**Crystals of space group Amm2: shear modulus, mean nearest-neighbour distance and transverse speed of sound**

Below are the shear modulus, mean nearest-neighbour distance and transverse speed of sound of 15 crystals of space group Amm2. The values are results of EAM calculations carried out with LAMMPS 22 Jul 2025.

```
crystal,shear modulus (GPa),mean nearest-neighbour distance (Å),transverse speed of sound (km/s)
Ti3Ag5,33,2.876,2.01
Ta2WMo3,106,2.747,2.74
Fe2CoPd3,47,2.610,2.14
CoNi2Pd3,47,2.597,2.13
Fe2CoNi2Pd3,50,2.595,2.25
Fe2CoNiPd2,51,2.575,2.30
Fe3CoNiPd,45,2.538,2.24
CoNi3Pd2,55,2.528,2.34
FeNiCu5Pt,52,2.518,2.16
Fe4NiCu2Pt,42,2.516,1.97
Fe2Ni4PdPt,52,2.511,2.15
Fe2NiCu4Pt,49,2.509,2.10
Fe6CoPd,73,2.473,2.90
Fe6CoNi,69,2.461,2.92
Fe6CoPt,85,2.446,2.83
```

A higher shear modulus usually goes together with a higher transverse speed of sound in this table. The trend is broken by Ta2WMo3 and Fe6CoNi. With 106 GPa, Ta2WMo3 has a higher shear modulus than Fe6CoNi with 69 GPa, but the transverse speed of sound of Ta2WMo3 (2.74 km/s) is lower than that of Fe6CoNi (2.92 km/s). Fe2NiCu4Pt and Fe3CoNiPd form another exception. Although Fe2NiCu4Pt has a higher shear modulus than Fe3CoNiPd (49 GPa and 45 GPa), the transverse speed of sound of Fe2NiCu4Pt (2.10 km/s) is lower than that of Fe3CoNiPd (2.24 km/s). The 3 crystals that contain copper have a mean transverse speed of sound of 2.08 km/s. For the others, the mean is 2.41 km/s.